# Crystals of three elements: calculated Young's modulus, minimum direct gap, elastic constant C44 and bulk modulus

For 12 crystals of three elements, the Young's modulus, minimum direct gap, elastic constant C44 and bulk modulus were calculated with PBEsol using VASP 6.6.1, and the results are collected in the table.

<table>
<tr><th>crystal</th><th>Young's modulus (GPa)</th><th>minimum direct gap (eV)</th><th>C44 (GPa)</th><th>bulk modulus (GPa)</th></tr>
<tr><td>SrCa3O4 (R-3m)</td><td>181.12</td><td>3.61</td><td>78.35</td><td>111.37</td></tr>
<tr><td>Mg2FeH6 (Fm-3m)</td><td>155.58</td><td>1.77</td><td>64.13</td><td>84.62</td></tr>
<tr><td>Ca3AsN (Pm-3m)</td><td>129.93</td><td>0.62</td><td>50.08</td><td>65.52</td></tr>
<tr><td>YVO4 (I4_1/amd)</td><td>135.53</td><td>2.90</td><td>45.88</td><td>138.20</td></tr>
<tr><td>Zn3CdSe4 (P-43m)</td><td>63.05</td><td>0.97</td><td>32.88</td><td>60.90</td></tr>
<tr><td>CdPdF6 (R-3)</td><td>42.12</td><td>1.81</td><td>30.84</td><td>29.84</td></tr>
<tr><td>BaNaF3 (cubic perovskite)</td><td>84.35</td><td>6.09</td><td>20.20</td><td>63.74</td></tr>
<tr><td>NaO3F (P2_13)</td><td>27.82</td><td>2.73</td><td>14.39</td><td>28.06</td></tr>
<tr><td>YCuO2 (P6_3/mmc)</td><td>96.10</td><td>2.72</td><td>13.37</td><td>127.41</td></tr>
<tr><td>LiYS2 (I-42d)</td><td>14.12</td><td>3.02</td><td>10.83</td><td>33.63</td></tr>
<tr><td>BaLi4N2 (I4_1/amd)</td><td>56.39</td><td>1.05</td><td>10.26</td><td>52.38</td></tr>
<tr><td>K4HBr3 (P4/mmm)</td><td>21.21</td><td>3.61</td><td>5.45</td><td>15.03</td></tr>
</table>

In this set, the elastic constant C44 was highest for SrCa3O4, with 78.35 GPa, and lowest for K4HBr3, with 5.45 GPa. On the whole, the elastic constant C44 was higher where the Young's modulus was higher, although the tendency was not strict. Comparing YCuO2 with CdPdF6 went against the tendency: the Young's modulus of YCuO2 was higher (96.10 GPa against 42.12 GPa), yet its elastic constant C44 was lower (13.37 GPa against 30.84 GPa). The tendency was also broken by BaLi4N2 and NaO3F. At 56.39 GPa, the Young's modulus of BaLi4N2 was higher than the 27.82 GPa of NaO3F, but the elastic constant C44 of BaLi4N2, at 10.26 GPa, was lower than the 14.39 GPa found for NaO3F.